# Calculated density of states near the Fermi level, defect formation energy and maximum shift of a host atom for carbon vacancies

Below are 7 carbon vacancies with their density of states near the Fermi level, defect formation energy and maximum shift of a host atom, each calculated with LDA using GPAW.

| crystal | crystal structure | defect | DOS within 0.4 eV of the Fermi level (states/eV per atom) | defect formation energy (eV) | max. shift of a host atom (Å) |
|---|---|---|---|---|---|
| NbSiC2 | P6_3mc | C vacancy (next to 1 Nb and 3 Si), cell of 31 atoms | 0.450 | 1.666 | 0.32 |
| Hf2InC | P6_3/mmc | C vacancy, cell of 31 atoms | 0.350 | 3.575 | 0.06 |
| TiTaNbC3 | I4mm | C vacancy (next to 1 Nb, 1 Ta and 4 Ti), cell of 29 atoms | 0.327 | 0.639 | 0.14 |
| Si2Ge3C | P3m1 | C vacancy, cell of 23 atoms | 0.205 | -1.903 | 1.34 |
| HfC | rock salt | C vacancy, cell of 31 atoms | 0.189 | -0.643 | 0.07 |
| Ge3C | P3m1 | C vacancy, cell of 35 atoms | 0.187 | -1.040 | 1.50 |
| Si4GeC | Imm2 | C vacancy, cell of 29 atoms | 0.181 | -0.171 | 0.32 |

The defect formation energy ranges from -1.903 eV for the C vacancy in Si2Ge3C to 3.575 eV for the C vacancy in Hf2InC. The maximum shift of a host atom tends to be smaller where the defect formation energy is higher. Compare the C vacancy in NbSiC2 and the C vacancy in HfC: the defect formation energy is 1.666 eV against -0.643 eV, the maximum shift of a host atom 0.32 Å against 0.07 Å, so the C vacancy in NbSiC2 combines a higher defect formation energy with a maximum shift of a host atom that is larger. The 3 crystals that contain germanium have a mean defect formation energy of -1.038 eV, the others one of 1.309 eV. The defects are neutral, and their energies are for atoms exchanged with the pure elements.